The table below lists mean nearest-neighbour distance and longitudinal speed of sound for 6 crystals of space group P6_3mc, calculated with PET-OMAD-S+D3(BJ) in UPET.

| crystal | mean nearest-neighbour distance (Å) | longitudinal speed of sound (km/s) |
|---|---|---|
| Zn3TeSe2 | 2.44 | 4.09 |
| Mg3TeSe2 | 2.57 | 4.07 |
| HfSiC2 | 1.94 | 5.84 |
| MgZnSe2 | 2.45 | 4.30 |
| ZrSiC2 | 1.96 | 7.18 |
| TiSiC2 | 1.91 | 8.89 |

Longitudinal speed of sound generally runs against mean nearest-neighbour distance: crystals whose mean nearest-neighbour distance is larger mostly have a lower longitudinal speed of sound. MgZnSe2 and Zn3TeSe2 run against this tendency. MgZnSe2 has the larger mean nearest-neighbour distance, 2.45 Å against 2.44 Å, yet its longitudinal speed of sound is higher: 4.30 km/s against 4.09 km/s. Mean nearest-neighbour distance is largest for Mg3TeSe2 (2.57 Å) and smallest for TiSiC2 (1.91 Å).